The table below lists the change in volume per atom and distance to the site's neighbours of 9 point defects in crystals that contain zinc. All values were calculated with PBEsol in VASP.

```
crystal,crystal structure,defect,change in volume (%),mean distance to neighbours (Å)
Mg5ZnO6,Cmmm,"Bi-doped, cell of 24 atoms",10.30,2.33
Cu2ZnSnS4,I-42m,"Mn-doped, cell of 32 atoms",1.63,2.34
Zn5HgTe4Se2,P3m1,"Bi-doped, cell of 36 atoms",1.37,2.74
ZnCd7Se8,P3m1,"Hg-doped, cell of 48 atoms",0.14,2.65
Zn4SeS3,Pmm2,"As-doped, cell of 32 atoms",0.01,2.39
MgZnO2,P3m1,"Cu-doped, cell of 36 atoms",-0.13,1.98
Mg3ZnO4,Cm,"16.7% Al, −1.5% biaxial strain in the (11-20) plane",-0.17,1.83
Mg7ZnO8,P2/m,7.14% Li,-0.70,2.14
ZnCdO2,Cm,16.7% Ga,-2.68,1.88
```

The largest distance to the site's neighbours in the table was found for Bi-doped Zn5HgTe4Se2, at 2.74 Å, while the smallest distance to the site's neighbours was that of Mg3ZnO4 with 16.7% Al, at 1.83 Å. Crystals with a larger distance to the site's neighbours tended to have a larger change in volume per atom as well. An exception to this was Hg-doped ZnCd7Se8: its distance to the site's neighbours (2.65 Å) was larger than that of Bi-doped Mg5ZnO6 (2.33 Å), but its change in volume per atom (0.14 %) was smaller than that of Bi-doped Mg5ZnO6 (10.30 %). Splitting the table into the 3 crystals that contain selenium and the rest gave a mean distance to the site's neighbours of 2.59 Å for the first group and 2.08 Å for the second. With a distance to the site's neighbours of 2.33 Å, Bi-doped Mg5ZnO6 was almost level with Mn-doped Cu2ZnSnS4, which had 2.34 Å. The change in volume per atom of the two, however, was 10.30 % and 1.63 %, a clear difference.